## Crystals of four elements: maximum atomic spin moment and volume per atom

Below are 9 crystals of four elements. Their maximum atomic spin moment and volume per atom were calculated using PBEsol+U as implemented in VASP.

| crystal | max. spin moment of an atom (μB) | volume per atom (Å³) |
|---|---|---|
| SrEuMg4Sb4 (P2/m) | 6.75 | 29.4 |
| MgMnTeSe (Pmm2) | 4.56 | 29.2 |
| LiCrAsCl (P3m1) | 3.72 | 17.9 |
| Ba2FePbO6 (Fm-3m) | 3.71 | 13.8 |
| LiCrAsBr (P3m1) | 3.69 | 19.3 |
| CaY2CrO6 (R-3) | 2.34 | 12.6 |
| CaLa2CrO6 (R-3) | 2.29 | 13.0 |
| HfVSn2O8 (Immm) | 1.02 | 11.7 |
| LuTiAl2O6 (P4/mmm) | 1.00 | 9.5 |

Crystals with a larger volume per atom tend to have a larger maximum atomic spin moment as well. The tendency does not hold for LiCrAsBr against LiCrAsCl: the volume per atom is larger for LiCrAsBr (19.3 Å³ against 17.9 Å³), whereas its maximum atomic spin moment is smaller (3.69 μB against 3.72 μB). Averaged over the 5 crystals that contain oxygen, the maximum atomic spin moment is 2.07 μB. For the others it is 4.68 μB. The largest maximum atomic spin moment belongs to SrEuMg4Sb4 (6.75 μB), the smallest maximum atomic spin moment to LuTiAl2O6 (1.00 μB).